**Maximum atomic spin moment, volume per atom and formation energy for a set of crystals of space group Cmme**

Using PBE+U in VASP 6.6.1, we obtained the maximum atomic spin moment, volume per atom and formation energy of 7 crystals of space group Cmme. The table shows them. The column for mean atomic mass is derived from the formula rather than calculated.

| crystal | max. spin moment of an atom (μB) | mean atomic mass (u) | volume per atom (Å³) | formation energy (eV/atom) |
|---|---|---|---|---|
| BaCrB3O7 | 2.95 | 27.8 | 9.83 | −2.890 |
| MgVB3O7 | 1.91 | 18.3 | 8.85 | −2.733 |
| HfCoF6 | 2.82 | 43.9 | 11.82 | −3.395 |
| CaCrB3O7 | 2.95 | 19.7 | 9.05 | −2.918 |
| MgCrB3O7 | 2.96 | 18.4 | 8.69 | −2.703 |
| SrCrB3O7 | 2.95 | 23.7 | 9.39 | −2.925 |
| LaNiGe2O7 | 1.83 | 41.4 | 12.58 | −2.268 |

Volume per atom and mean atomic mass mostly rise together. A larger volume per atom usually comes with a higher mean atomic mass. An exception is MgVB3O7. Its volume per atom of 8.85 Å³ is larger than the 8.69 Å³ of MgCrB3O7. Its mean atomic mass of 18.3 u is lower than the 18.4 u of MgCrB3O7. The 4 crystals that contain chromium have a mean volume per atom of 9.24 Å³. The others have a mean of 11.08 Å³.

Whether every crystal here can be made is not settled by these calculations. Some are hypothetical.